Crystals of space group Cmcm, with calculated Fermi velocity and shear modulus

The following values of Fermi velocity and shear modulus were obtained by calculation for 7 crystals of space group Cmcm. All calculations used PBEsol as implemented in the unnamed plane-wave code.

```
crystal  mean Fermi velocity (×10⁵ m/s)  shear modulus (GPa)
CoRu                              2.572                154.2
ThAu                              3.310                 25.5
ThAl                              3.500                 34.0
ThGa                              3.832                 44.3
ThPt                              5.140                 28.6
ThRh                              5.725                 22.0
ThIr                              6.107                 24.3
```

- The highest shear modulus in the table is that of CoRu, at 154.2 GPa, and the lowest is that of ThRh, at 22.0 GPa.
- As a tendency, the crystals whose Fermi velocity is higher show a lower shear modulus.
- ThGa and ThAu do not follow the tendency. The Fermi velocity is 3.832 ×10⁵ m/s for ThGa and 3.310 ×10⁵ m/s for ThAu, so higher for ThGa, while the shear modulus of ThGa (44.3 GPa) is higher than that of ThAu (25.5 GPa).